### The effective electron mass and effective hole mass of crystals of three elements

The table lists the calculated effective electron mass and effective hole mass of 11 crystals of three elements, obtained at the r2SCAN level with VASP. All crystal structures had been relaxed beforehand using r2SCAN+D3(BJ). The average atomic mass came from the formula alone, not from the calculations.

| crystal | structure | mean atomic mass (u) | electron mass (mₑ) | hole mass (mₑ) |
|---|---|---|---|---|
| ZrMo2O8 | C2/m | 37 | 1.01 | 2.248 |
| Cu2SO4 | P2/c | 32 | 0.70 | 1.778 |
| ZrSeS | P3m1 | 67 | 0.62 | 0.402 |
| Hf3SeS5 | R3 | 86 | 0.59 | 0.751 |
| MoTeSe | R3m | 101 | 0.59 | 1.058 |
| PtSnS4 | P3m1 | 74 | 0.53 | 1.312 |
| ZnSn3O4 | Pmm2 | 61 | 0.47 | 0.541 |
| Cd2SO4 | P2/c | 46 | 0.37 | 0.545 |
| MgSn5O6 | Cm | 59 | 0.33 | 0.784 |
| In4Se3S | P-3m1 | 91 | 0.14 | 0.257 |
| Bi2Te2S | R-3m | 141 | 0.11 | 0.198 |

The effective electron mass and the effective hole mass tended to go up together in this table. One exception was ZrSeS compared with MgSn5O6. Its effective electron mass was larger, at 0.62 mₑ versus 0.33 mₑ, but its effective hole mass, at 0.402 mₑ, was smaller than the 0.784 mₑ of MgSn5O6. The largest effective hole mass belonged to ZrMo2O8 (2.248 mₑ), the smallest to Bi2Te2S (0.198 mₑ).